# Calculated values: formation energy and mean nearest-neighbour distance of crystals that contain oxygen

Calculations with SevenNet-l3i5 in SevenNet 0.13.0 supplied the formation energy and mean nearest-neighbour distance of the 19 crystals that contain oxygen shown in the table.

| crystal | structure | formation energy (eV/atom) | mean nearest-neighbour distance (Å) |
|---|---|---|---|
| La2YTiO6 | P3m1 | -3.1486 | 2.270 |
| ZrHfTi2O8 | Pmm2 | -3.0489 | 2.098 |
| Sr2TiSnO6 | P4/mbm | -2.6799 | 2.129 |
| MgO | R-3m | -2.6450 | 2.127 |
| Mg3SiO5 | R3m | -2.6147 | 1.836 |
| Mg4SiSnO8 | F-43m | -2.4622 | 1.889 |
| Al2SnO5 | P-1 | -2.3948 | 1.897 |
| PbTiO3 | R3m | -2.3066 | 1.998 |
| MgGa2O4 | R3m | -2.1130 | 1.957 |
| SiGeO4 | P-42_1m | -2.0913 | 1.802 |
| ZrSnPb2O6 | Amm2 | -1.9043 | 2.164 |
| TiSe2O6 | P2_1/c | -1.5188 | 1.752 |
| AlRuBi2O6 | C2/m | -1.3798 | 1.983 |
| KAs4ClO6 | P6/mmm | -1.3455 | 2.093 |
| Na2HIO | Pnma | -1.3378 | 1.937 |
| ZnCd5O6 | P31m | -1.0776 | 2.134 |
| InBiSO2 | I4mm | -0.9870 | 2.398 |
| SnPbSO2 | I4mm | -0.8716 | 2.345 |
| IrO2 | rutile | -0.7797 | 1.982 |

InBiSO2 shows the largest mean nearest-neighbour distance in the table (2.398 Å), while TiSe2O6 shows the smallest mean nearest-neighbour distance (1.752 Å). No consistent trend connects the mean nearest-neighbour distance with the formation energy in this table. ZrHfTi2O8 and KAs4ClO6 have nearly the same mean nearest-neighbour distance (2.098 Å and 2.093 Å) but clearly different values of the formation energy, at -3.0489 eV/atom and -1.3455 eV/atom.